For 16 crystals of three elements we list here the minimum direct gap and volume per atom, which were obtained from calculations with PBEsol+SOC, carried out in VASP 6.6.1. The column of mean atomic masses is derived from the formulae and does not depend on the calculations.

```
crystal          structure  minimum direct gap (eV)  mean atomic mass (u)  volume per atom (Å³)
Mg4As2S              P-6m2                     0.55                  39.9                  26.0
AlAgO2            P6_3/mmc                     2.59                  41.7                  10.9
AlGa3P4              P-43m                     1.49                  45.0                  20.2
Mg4As2Se             P-6m2                     0.56                  46.6                  27.1
Mg4As2Te             P-6m2                     0.79                  53.5                  29.4
Al2SbAs              P-4m2                     0.44                  62.7                  26.0
RbTaO3    cubic perovskite                     2.24                  62.9                  13.1
Ga3AlAs4             P-43m                     0.64                  67.0                  22.7
TaAgO3    cubic perovskite                     1.99                  67.4                  12.4
AlAgSe2           P6_3/mmc                     0.91                  73.2                  22.8
ScNiSb        half-Heusler                     1.26                  75.1                  18.3
MgZnTe2              P-4m2                     1.25                  86.2                  30.7
ScPdSb        half-Heusler                     1.17                  91.0                  20.8
ZnCdTe2              P-4m2                     0.55                 108.2                  31.0
ScPtSb        half-Heusler                     0.73                 120.6                  20.9
SnPbSe2               R-3m                     0.31                 121.0                  27.2
```

The volume per atom broadly moves against the minimum direct gap, so that crystals whose minimum direct gap is larger tend to have a volume per atom that is smaller. Compare MgZnTe2 and Ga3AlAs4. Although the minimum direct gap of MgZnTe2 is larger (1.25 eV against 0.64 eV), its volume per atom (30.7 Å³) is larger than the 22.7 Å³ of Ga3AlAs4.

The tendency is broken as well by Mg4As2Te and Mg4As2S. Of the two, Mg4As2Te has the larger minimum direct gap (0.79 eV against 0.55 eV), whereas its volume per atom is larger: 29.4 Å³ for Mg4As2Te and 26.0 Å³ for Mg4As2S. Among these crystals the minimum direct gap is largest for AlAgO2, at 2.59 eV, and smallest for SnPbSe2, at 0.31 eV. The series Mg4As2S 0.55 eV, Mg4As2Se 0.56 eV, Mg4As2Te 0.79 eV differs only in one element, taken from successively lower rows of the same group, and the minimum direct gap grows at every step.